We ran PBE calculations in VASP for 18 crystals of space group I4/mmm that contain arsenic, and the table gives their volume per atom and density. The column for mean atomic mass is taken from the formula, not from the calculations. With PBE, volumes tend to come out slightly too large, which makes the densities slightly too low.

| crystal | volume per atom (Å³) | density (g/cm³) | mean atomic mass (u) |
|---|---|---|---|
| Si2As2O | 16.0 | 4.617 | 44.40 |
| ScAs4 | 27.2 | 4.205 | 68.93 |
| SrPd2As2 | 20.4 | 7.324 | 90.06 |
| In2BAs3 | 23.7 | 5.435 | 77.54 |
| Sc2GaSbAs2 | 25.7 | 4.642 | 71.87 |
| AlAs4 | 24.5 | 4.425 | 65.33 |
| Ga2As3 | 27.4 | 4.421 | 72.84 |
| Sc2As3Se3 | 22.0 | 5.197 | 68.95 |
| Pt2As | 16.2 | 15.886 | 155.03 |
| La2LuAs3 | 27.7 | 6.780 | 112.93 |
| Al3B2As | 15.6 | 3.153 | 29.58 |
| BaZn2As2 | 23.7 | 5.849 | 83.59 |
| GaAs2 | 24.1 | 5.045 | 73.19 |
| BaAg2As2 | 24.1 | 6.927 | 100.58 |
| AgAs2 | 20.3 | 7.027 | 85.90 |
| AlAs2 | 21.0 | 4.652 | 58.94 |
| AlIn2As2P | 26.8 | 4.524 | 72.91 |
| AlAs5 | 21.3 | 5.208 | 66.93 |

The mean atomic mass and the density tend to rise together: a higher mean atomic mass usually comes with a higher density. Ga2As3 and AlAs2 go against this. The mean atomic mass is 72.84 u for Ga2As3 and 58.94 u for AlAs2, while the density is 4.421 g/cm³ for Ga2As3 and 4.652 g/cm³ for AlAs2, so Ga2As3 has the lower density despite its higher mean atomic mass. Ga2As3 has heavier atoms than AlAs2, yet it is less dense. Each atom takes up 27.4 Å³, against 21.0 Å³ for AlAs2, and that accounts for the difference.